## Computed band gaps for crystals that contain oxygen

Below are 18 crystals that contain oxygen. The columns give their band gaps. These values come from HSE06 calculations in VASP. The geometry of each crystal was first relaxed with PBEsol. The mean atomic mass is a property of the formula. The calculations do not produce it.

```
crystal            structure  mean atomic mass (u)  band gap (eV)
SiGe3As4O2                P1                  57.8            1.1
BaSrTiSnO6             F-43m                  48.8            4.7
WMoO6                   P4mm                  47.0            1.1
ZrO                rock salt                  53.6            0.0
CeO2                fluorite                  57.4            3.6
Sc2O3                   R-3c                  27.6            6.1
Y2ZrO5                  C2/c                  43.6            6.0
Ba2HfPbO6              Fm-3m                  75.6            3.9
KTaO3       cubic perovskite                  53.6            3.5
AlInO3                  R-3c                  38.0            3.7
GeSnO4                Pmn2_1                  42.6            2.8
Sr2NbSbO6               Pmm2                  48.6            1.2
AlGaAg2O4              P-3m1                  47.1            2.5
SiGeSnO6                  P2                  35.0            4.8
HfPbO3                  P4mm                  86.7            3.3
HfO2                  Pca2_1                  70.2            6.0
BaW2PbO8                 I-4                  70.0            4.8
NaCaHfNbO6             F-43m                  43.0            3.9
```

Sc2O3 has the largest band gap in the table, at 6.1 eV. ZrO has the smallest, at 0.0 eV. Knowing the mean atomic mass does not help to predict the band gap for these crystals. Compare BaSrTiSnO6 with Sr2NbSbO6. Their mean atomic masses are close, 48.8 u and 48.6 u. Their band gaps are not, 4.7 eV and 1.2 eV.